In the following table I have gathered the lattice parameter b, lattice parameter a and density of 12 crystals of space group Pm that contain sulfur, which were obtained from optB88-vdW calculations carried out in CP2K 2026.2.

\begin{tabular}{lrrr}
\hline
crystal & b (Å) & a (Å) & density (g/cm³) \\
\hline
Ge3SnSe2S2 & 3.912 & 4.5000 & 4.67 \\
Pb4TeSe2S & 4.444 & 4.5049 & 7.42 \\
PdPtTe2S2 & 3.850 & 4.9713 & 7.70 \\
ScTaS6 & 3.455 & 5.1019 & 4.41 \\
HfWMo2Se3S5 & 3.319 & 5.7950 & 6.50 \\
HfPtSe2S2 & 3.683 & 5.9734 & 7.45 \\
Re3SnSe2S6 & 3.239 & 6.1909 & 7.00 \\
Ti2W2Te6SeS & 3.601 & 6.2279 & 7.03 \\
WMo3Te7S & 3.528 & 6.2491 & 7.34 \\
GeSn3Se3S5 & 3.767 & 6.5050 & 4.74 \\
HfSn3Se3S5 & 3.774 & 6.6133 & 5.22 \\
HfSn3Se4S4 & 3.794 & 6.6660 & 5.31 \\
\hline
\end{tabular}

The lattice parameter a ranges from 4.5000 Å for Ge3SnSe2S2, which has the smallest lattice parameter a, up to 6.6660 Å for HfSn3Se4S4, which has the largest lattice parameter a. Comparing the lattice parameter a with the lattice parameter b, no clear relation between the two can be seen for these crystals. Taking only the 4 crystals that contain hafnium, the mean lattice parameter a is 6.2619 Å, while for the remaining crystals it is 5.5314 Å.